The effective hole mass, net spin moment per atom and effective electron mass of 6 crystals of four elements in this table come from PBE calculations in GPAW. The mean atomic mass is not a calculated result. It follows from the formula.

| crystal | structure | hole mass (mₑ) | mean atomic mass (u) | net moment per atom (μB) | electron mass (mₑ) |
|---|---|---|---|---|---|
| NaMn2InS4 | I-42m | 1.76 | 47 | 0.00 | 1.748 |
| MgMnSeS | Pmm2 | 0.46 | 48 | 1.25 | 1.585 |
| Fe2SnPbO6 | R3 | 1.78 | 53 | 0.00 | 1.013 |
| NaMn2InTe4 | I-42m | 1.36 | 95 | 0.00 | 0.927 |
| RbKMnF4 | I4mm | 1.21 | 36 | 0.71 | 0.514 |
| Cs2MnSnTe4 | Fddd | 0.39 | 119 | 0.62 | 0.352 |

A smaller effective hole mass is mostly found in crystals whose net spin moment per atom is larger. An exception: MgMnSeS has a larger net spin moment per atom than Cs2MnSnTe4 (1.25 μB against 0.62 μB), while its effective hole mass is larger (0.46 mₑ against 0.39 mₑ).